## Comparing formation energy and mean nearest-neighbour distance in crystals of space group P-3m1

The table below lists the formation energy and mean nearest-neighbour distance of 14 crystals of space group P-3m1. All values were calculated with PBEsol in VASP.

| crystal | formation energy (eV/atom) | mean nearest-neighbour distance (Å) |
|---|---|---|
| ScAl3Ni2 | -0.54 | 2.53 |
| Tl2SnF6 | -2.23 | 2.19 |
| Ba3ZrPb2O9 | -2.33 | 2.28 |
| Rb2ZnNiCl6 | -1.37 | 2.60 |
| NbAl | -0.01 | 2.82 |
| Sr3TeO2 | -2.24 | 2.74 |
| Zr2HfS6 | -1.37 | 2.53 |
| Pr2SO2 | -3.14 | 2.44 |
| ZrHfN2 | -1.98 | 2.26 |
| Al2Ga | 0.01 | 2.85 |
| LaSc2N3 | -1.72 | 2.33 |
| LuMg3Sc2 | -0.02 | 3.10 |
| Ni2Ge3 | -0.13 | 2.45 |
| Na2AlGaO4 | -1.96 | 2.01 |

The crystal with the largest mean nearest-neighbour distance is LuMg3Sc2 (3.10 Å), and the one with the smallest mean nearest-neighbour distance is Na2AlGaO4 (2.01 Å). As a rule, crystals with a higher formation energy also have a larger mean nearest-neighbour distance, though the rule does not hold in every case. One exception is given by Na2AlGaO4 and Pr2SO2, with values of formation energy of -1.96 eV/atom and -3.14 eV/atom and values of mean nearest-neighbour distance of 2.01 Å and 2.44 Å. Here the crystal with the higher formation energy, Na2AlGaO4, has the smaller mean nearest-neighbour distance. Looking only at the formation energy, we could hardly tell Tl2SnF6 (-2.23 eV/atom) from Sr3TeO2 (-2.24 eV/atom). Their mean nearest-neighbour distance, however, is clearly different, with 2.19 Å for Tl2SnF6 and 2.74 Å for Sr3TeO2.